UPET calculations with PET-OMAD-S gave the entropy at 298 K, heat capacity at 300 K and minimum optical phonon frequency of the 13 crystals of space group P3m1 in the table. The mean atomic mass is given by the formula rather than calculated.

```json
[
  {"crystal": "AlBPN", "entropy at 298 K (J/(K·mol of atoms))": 11.75, "mean atomic mass (u)": 20.69, "isobaric heat capacity at 300 K (J/(K·mol of atoms))": 15.8, "min. optical phonon at Γ (cm⁻¹)": 169},
  {"crystal": "ScAl2N3", "entropy at 298 K (J/(K·mol of atoms))": 12.72, "mean atomic mass (u)": 23.49, "isobaric heat capacity at 300 K (J/(K·mol of atoms))": 16.7, "min. optical phonon at Γ (cm⁻¹)": 129},
  {"crystal": "CaGeBH", "entropy at 298 K (J/(K·mol of atoms))": 16.76, "mean atomic mass (u)": 31.13, "isobaric heat capacity at 300 K (J/(K·mol of atoms))": 16.1, "min. optical phonon at Γ (cm⁻¹)": 205},
  {"crystal": "ScInN2", "entropy at 298 K (J/(K·mol of atoms))": 20.23, "mean atomic mass (u)": 46.95, "isobaric heat capacity at 300 K (J/(K·mol of atoms))": 19.2, "min. optical phonon at Γ (cm⁻¹)": 115},
  {"crystal": "Ga2PN", "entropy at 298 K (J/(K·mol of atoms))": 22.89, "mean atomic mass (u)": 46.11, "isobaric heat capacity at 300 K (J/(K·mol of atoms))": 20.7, "min. optical phonon at Γ (cm⁻¹)": 90},
  {"crystal": "Al2GaP3", "entropy at 298 K (J/(K·mol of atoms))": 23.53, "mean atomic mass (u)": 36.10, "isobaric heat capacity at 300 K (J/(K·mol of atoms))": 21.2, "min. optical phonon at Γ (cm⁻¹)": 78},
  {"crystal": "Si2Ge", "entropy at 298 K (J/(K·mol of atoms))": 24.16, "mean atomic mass (u)": 42.93, "isobaric heat capacity at 300 K (J/(K·mol of atoms))": 21.1, "min. optical phonon at Γ (cm⁻¹)": 69},
  {"crystal": "Al2GaSb2P", "entropy at 298 K (J/(K·mol of atoms))": 31.78, "mean atomic mass (u)": 66.36, "isobaric heat capacity at 300 K (J/(K·mol of atoms))": 22.7, "min. optical phonon at Γ (cm⁻¹)": 41},
  {"crystal": "Ga2SbAs", "entropy at 298 K (J/(K·mol of atoms))": 36.92, "mean atomic mass (u)": 84.03, "isobaric heat capacity at 300 K (J/(K·mol of atoms))": 23.8, "min. optical phonon at Γ (cm⁻¹)": 46},
  {"crystal": "ZnHgS2", "entropy at 298 K (J/(K·mol of atoms))": 37.04, "mean atomic mass (u)": 82.52, "isobaric heat capacity at 300 K (J/(K·mol of atoms))": 23.1, "min. optical phonon at Γ (cm⁻¹)": 40},
  {"crystal": "Cd2SeS", "entropy at 298 K (J/(K·mol of atoms))": 40.08, "mean atomic mass (u)": 83.96, "isobaric heat capacity at 300 K (J/(K·mol of atoms))": 23.7, "min. optical phonon at Γ (cm⁻¹)": 36},
  {"crystal": "MgZn2Te3", "entropy at 298 K (J/(K·mol of atoms))": 40.60, "mean atomic mass (u)": 89.64, "isobaric heat capacity at 300 K (J/(K·mol of atoms))": 23.9, "min. optical phonon at Γ (cm⁻¹)": 35},
  {"crystal": "MgCd2Te2Se", "entropy at 298 K (J/(K·mol of atoms))": 43.46, "mean atomic mass (u)": 97.22, "isobaric heat capacity at 300 K (J/(K·mol of atoms))": 24.1, "min. optical phonon at Γ (cm⁻¹)": 26}
]
```

Of all entries, CaGeBH reaches the highest minimum optical phonon frequency, 205 cm⁻¹, while MgCd2Te2Se has the lowest minimum optical phonon frequency, 26 cm⁻¹. Sorting by entropy at 298 K roughly reverses the order by minimum optical phonon frequency, with lower minimum optical phonon frequencies mostly among crystals of higher entropy at 298 K. An exception: CaGeBH has a higher entropy at 298 K than AlBPN (16.76 J/(K·mol of atoms) against 11.75 J/(K·mol of atoms)), yet its minimum optical phonon frequency is higher (205 cm⁻¹ against 169 cm⁻¹). If the table is split, the 4 crystals that contain nitrogen come to a mean minimum optical phonon frequency of 126 cm⁻¹, the rest to 64 cm⁻¹. Whether each of these crystals can actually be made is not settled by such calculations, and some are purely hypothetical.